This table gives calculated values of the mean nearest-neighbour distance and density of states near the Fermi level for 11 crystals that contain platinum. The calculations used SCAN as implemented in VASP 6.6.1.

| crystal | mean nearest-neighbour distance (Å) | DOS within 0.2 eV of the Fermi level (states/eV per atom) |
|---|---|---|
| AuPt (P4/mmm) | 2.79 | 0.7 |
| TiPtSiGe (Pmn2_1) | 2.53 | 0.3 |
| NbPt3 (P6_3/mmc) | 2.73 | 0.6 |
| PtSi (I-4m2) | 2.45 | 0.4 |
| NbPt2 (I4/mmm) | 2.74 | 0.4 |
| LiIn2Pt (Heusler) | 2.80 | 0.2 |
| Ti2Al2Cu2PdPt (P-4m2) | 2.62 | 0.4 |
| Pt3Si2 (P-3m1) | 2.44 | 0.3 |
| Ti2Pt (antifluorite) | 2.63 | 0.9 |
| Pd2Pt2GeSn (Pmmm) | 2.53 | 0.3 |
| MgIn3Pt2 (R3m) | 2.71 | 0.4 |

The density of states near the Fermi level does not follow the mean nearest-neighbour distance in any clear way for these crystals. A similar mean nearest-neighbour distance does not guarantee a similar density of states near the Fermi level. Ti2Al2Cu2PdPt (2.62 Å) and Ti2Pt (2.63 Å) are close in mean nearest-neighbour distance, yet their density of states near the Fermi level is 0.4 states/eV per atom and 0.9 states/eV per atom. The largest mean nearest-neighbour distance in the table belongs to LiIn2Pt (2.80 Å), the smallest to Pt3Si2 (2.44 Å).